### Calculated minimum optical phonon frequency, density and mean nearest-neighbour distance of crystals that contain oxygen

Listed below are the minimum optical phonon frequency, density and mean nearest-neighbour distance of 7 crystals that contain oxygen. None of the values is taken from experiment: each was calculated with TPSS, with VASP used for the runs.

<table>
<tr><th>crystal</th><th>min. optical phonon at Γ (cm⁻¹)</th><th>density (g/cm³)</th><th>mean nearest-neighbour distance (Å)</th></tr>
<tr><td>ZrGeO4 (P-4m2)</td><td>-91</td><td>5.86</td><td>1.97</td></tr>
<tr><td>GeO2 (rutile)</td><td>141</td><td>5.94</td><td>1.91</td></tr>
<tr><td>HfSnO3 (cubic perovskite)</td><td>-173</td><td>8.21</td><td>2.23</td></tr>
<tr><td>SnSiO4 (Pc)</td><td>49</td><td>3.60</td><td>1.74</td></tr>
<tr><td>GeSnO4 (Cmmm)</td><td>116</td><td>6.40</td><td>1.95</td></tr>
<tr><td>ScNbPb2O6 (Pmm2)</td><td>-108</td><td>7.73</td><td>2.06</td></tr>
<tr><td>TiO2 (P4_2/mnm)</td><td>126</td><td>4.17</td><td>1.96</td></tr>
</table>

Crystals with a larger mean nearest-neighbour distance are generally found to have a lower minimum optical phonon frequency, although the trend is not followed in every case. An exception to this is found in TiO2 and SnSiO4. The mean nearest-neighbour distance of TiO2 is larger (1.96 Å against 1.74 Å), yet its minimum optical phonon frequency is higher, at 126 cm⁻¹ compared with 49 cm⁻¹. Imaginary phonon frequencies are listed in the table as negative numbers. Where one appears, the structure cannot be regarded as stable in the form considered.